The table that follows gathers 7 crystals with the cubic perovskite structure that contain oxygen together with their density and lattice parameter a. The values are not measured but calculated, with PBEsol as implemented in VASP. The mean atomic mass in the table is not a result of the calculations. It follows directly from the chemical formula.

```
crystal  density (g/cm³)  a (Å)  mean atomic mass (u)
ScBiO3              7.67   4.03                  60.4
LaInO3              7.14   4.12                  60.3
CsMoO3              7.03   4.03                  55.4
EuTiO3              7.05   3.88                  49.6
LaCrO3              6.97   3.85                  47.8
LiWO3               6.86   3.87                  47.8
BaTiO3              6.18   3.97                  46.6
```

No crystal in the table exceeds LaInO3 in lattice parameter a (4.12 Å), and none falls below LaCrO3 (3.85 Å). Looking down the table, I see that the crystals with a higher mean atomic mass mostly show a larger lattice parameter a too. A counterexample: LaCrO3 (mean atomic mass 47.8 u, lattice parameter a 3.85 Å) and BaTiO3 (mean atomic mass 46.6 u, lattice parameter a 3.97 Å). The mean atomic mass of LaCrO3 is higher, yet its lattice parameter a is smaller.